The table below lists the lattice parameter a and band gap of 14 crystals of space group P4/mmm that contain tin. All values were calculated with revPBE in SIESTA.

```json
[
  {"crystal": "InAu6Sn", "a (Å)": 4.2918, "band gap (eV)": 0.00},
  {"crystal": "InNi6Sn", "a (Å)": 3.7825, "band gap (eV)": 0.00},
  {"crystal": "InCu6Sn", "a (Å)": 3.9554, "band gap (eV)": 0.00},
  {"crystal": "InAg6Sn", "a (Å)": 4.3666, "band gap (eV)": 0.00},
  {"crystal": "Ti2SnPbO6", "a (Å)": 3.9767, "band gap (eV)": 1.31},
  {"crystal": "Ba2ZrSnO6", "a (Å)": 4.2567, "band gap (eV)": 1.44},
  {"crystal": "CaTi2SnO6", "a (Å)": 3.9375, "band gap (eV)": 1.63},
  {"crystal": "TiSnPb2O6", "a (Å)": 4.1016, "band gap (eV)": 1.66},
  {"crystal": "Ti2SnPb3O9", "a (Å)": 4.0672, "band gap (eV)": 1.81},
  {"crystal": "Sr2ZrSnO6", "a (Å)": 4.1931, "band gap (eV)": 1.82},
  {"crystal": "ZrSnPb2O6", "a (Å)": 4.2145, "band gap (eV)": 1.82},
  {"crystal": "Ca2ZrSnO6", "a (Å)": 4.1494, "band gap (eV)": 2.03},
  {"crystal": "Zr2SnPbO6", "a (Å)": 4.1992, "band gap (eV)": 2.10},
  {"crystal": "Hf2SnPbO6", "a (Å)": 4.1723, "band gap (eV)": 2.11}
]
```

It is natural to ask whether the band gap and the lattice parameter a are linked. For the crystals in this table, there is no clear sign that they are.